In the table that follows, 18 crystals of four elements are listed together with their density and volume per atom, as calculated with PET-OMat-S in UPET. Unlike the other quantities, the mean atomic mass follows from the formula and is not a calculated result.

```
crystal       structure  mean atomic mass (u)  density (g/cm³)  volume per atom (Å³)
InAgAu3Bi         P-6m2                   170            13.20                21.441
NiPtSiGe         Pmn2_1                    89            10.07                14.608
Hf2TiNb2N5          R3m                    66             9.93                11.047
NiCuAgSn           Pmm2                    87             9.36                15.476
Ni5Pd3Si2Ge2       P3m1                    68             8.63                13.060
ScPb2SbO6         Fm-3m                    68             8.19                13.725
ZrNb3Mo2C3         P3m1                    66             7.84                14.078
CrOsW2O12          Imm2                    50             5.97                13.946
GaInB2N4            I-4                    33             5.95                 9.146
Mg3Pb3Se4S2        P4mm                    90             5.90                25.182
NaSrInHg         P4/mmm                   107             5.87                30.122
MgZnGa4O8         F-43m                    35             5.44                10.824
Sr2MnCoO5        P4/mmm                    41             5.22                13.046
CaZrGa2Si2         Imm2                    54             4.72                19.159
NaNb2FeO6        P4/mmm                    36             4.64                12.903
ZrTi2MoO8          C222                    34             4.41                12.879
Al3GaSbAs3          R3m                    62             4.10                25.190
LiMnC2O6            R32                    18             2.93                10.318
```

As a rule, though not without exceptions, the crystals with the larger volumes per atom are also those with the higher mean atomic masses. Comparison of Al3GaSbAs3 with NiPtSiGe shows a departure from this pattern. The volume per atom of Al3GaSbAs3 is larger (25.190 Å³ compared with 14.608 Å³), whereas its mean atomic mass is lower (62 u compared with 89 u). Of all entries, the volume per atom of NaSrInHg is the largest, with 30.122 Å³. The volume per atom of GaInB2N4 is the smallest, with 9.146 Å³. The 7 crystals that contain oxygen have a mean volume per atom of 12.520 Å³, while the mean for the remaining crystals is 18.046 Å³.